## Crystals that contain zirconium: effective electron mass and band gap

The 8 crystals that contain zirconium in the table below were treated with r2SCAN+rVV10 in VASP, and their calculated effective electron mass and band gap are listed. All calculations were carried out on structures relaxed beforehand with r2SCAN. Unlike the other columns, the mean atomic mass is obtained from the formula rather than from the calculations.

| crystal | electron mass (mₑ) | mean atomic mass (u) | band gap (eV) |
|---|---|---|---|
| ZrHfTiO6 (P3m1) | 2.14 | 46 | 2.25 |
| Ba3ZrTi2O9 (Cmmm) | 0.68 | 50 | 2.47 |
| SrCaZrHfO6 (F-43m) | 0.51 | 49 | 4.05 |
| ZrC (P6_3mc) | 0.39 | 52 | 0.83 |
| Ca3ZrSn2O9 (Cmmm) | 0.33 | 40 | 3.52 |
| ZrSn2Pb3O9 (Cmmm) | 0.32 | 73 | 3.10 |
| ZrTiGe2O6 (P4/mmm) | 0.30 | 38 | 1.77 |
| PbZrO3 (cubic perovskite) | 0.28 | 69 | 2.76 |

Within this set, the mean atomic mass does not vary with the band gap in any systematic way. The largest band gap in the table is that of SrCaZrHfO6 (4.05 eV), and the smallest is that of ZrC (0.83 eV).